Calculated Poisson's ratio and mean nearest-neighbour distance of crystals of three elements

This table holds the Poisson's ratio and mean nearest-neighbour distance for 14 crystals of three elements. None of it is measured: the numbers were computed with MACE-MPA-0, using MACE.

```json
[
  {"crystal": "SrCaMg4 (P6_3mc)", "Poisson's ratio": 0.25, "mean nearest-neighbour distance (Å)": 3.33},
  {"crystal": "Si6PbC7 (R3m)", "Poisson's ratio": 0.25, "mean nearest-neighbour distance (Å)": 1.93},
  {"crystal": "BaMg2Sb2 (P-3m1)", "Poisson's ratio": 0.25, "mean nearest-neighbour distance (Å)": 3.03},
  {"crystal": "Ti7CoSi8 (Pm)", "Poisson's ratio": 0.28, "mean nearest-neighbour distance (Å)": 2.45},
  {"crystal": "Ga2FeTe4 (P-42m)", "Poisson's ratio": 0.28, "mean nearest-neighbour distance (Å)": 2.64},
  {"crystal": "ZnBeTe2 (P3m1)", "Poisson's ratio": 0.29, "mean nearest-neighbour distance (Å)": 2.52},
  {"crystal": "MnCoRh6 (P-6m2)", "Poisson's ratio": 0.30, "mean nearest-neighbour distance (Å)": 2.66},
  {"crystal": "TaW2N3 (P-62m)", "Poisson's ratio": 0.33, "mean nearest-neighbour distance (Å)": 2.18},
  {"crystal": "CdAl2O4 (Pnma)", "Poisson's ratio": 0.34, "mean nearest-neighbour distance (Å)": 1.85},
  {"crystal": "LuYO3 (P-3m1)", "Poisson's ratio": 0.35, "mean nearest-neighbour distance (Å)": 2.25},
  {"crystal": "YTlGe (Cmcm)", "Poisson's ratio": 0.36, "mean nearest-neighbour distance (Å)": 3.03},
  {"crystal": "Ta2CuAu (Pmmm)", "Poisson's ratio": 0.36, "mean nearest-neighbour distance (Å)": 2.75},
  {"crystal": "Fe2CoPd (Pmmm)", "Poisson's ratio": 0.38, "mean nearest-neighbour distance (Å)": 2.51},
  {"crystal": "ScRe6Ge6 (P6/mmm)", "Poisson's ratio": 0.38, "mean nearest-neighbour distance (Å)": 2.60}
]
```

Do not look for a trend between the mean nearest-neighbour distance and the Poisson's ratio here, because the table does not show one. The mean nearest-neighbour distance barely differs between Ga2FeTe4 (2.64 Å) and ScRe6Ge6 (2.60 Å). The Poisson's ratio does: 0.28 against 0.38.